### Calculated formation energy and band gap for crystals of space group R-3c

For 11 crystals of space group R-3c, I calculated formation energy and band gap with PBE in SIESTA, and the table collects them. Keep in mind that the mean atomic mass is simply worked out from the formula.

```
crystal   mean atomic mass (u)  formation energy (eV/atom)  band gap (eV)
YGaO3                       41                       -2.68          3.637
LiNO3                       14                       -1.04          2.844
Ca4PtO6                     41                       -2.46          2.273
Sr4PtO6                     58                       -2.41          2.083
Ba4PtO6                     76                       -2.29          1.744
IrH3                        49                        0.08          0.667
Ni2O3                       33                       -0.80          0.000
Zr3N                        72                       -1.03          0.000
TiBiO3                      61                       -2.08          0.000
Au2PdSn3                   143                       -0.24          0.000
VAl5                        31                       -0.18          0.000
```

Mostly, the crystals with a higher formation energy show a smaller band gap. IrH3 goes against this: its formation energy is higher than that of Ni2O3 (0.08 eV/atom against -0.80 eV/atom), yet its band gap is larger, 0.667 eV against 0.000 eV. In the series Ca4PtO6 2.273 eV, Sr4PtO6 2.083 eV, Ba4PtO6 1.744 eV, each step down the group decreases the band gap. Band gaps calculated with PBE are usually smaller than measured ones.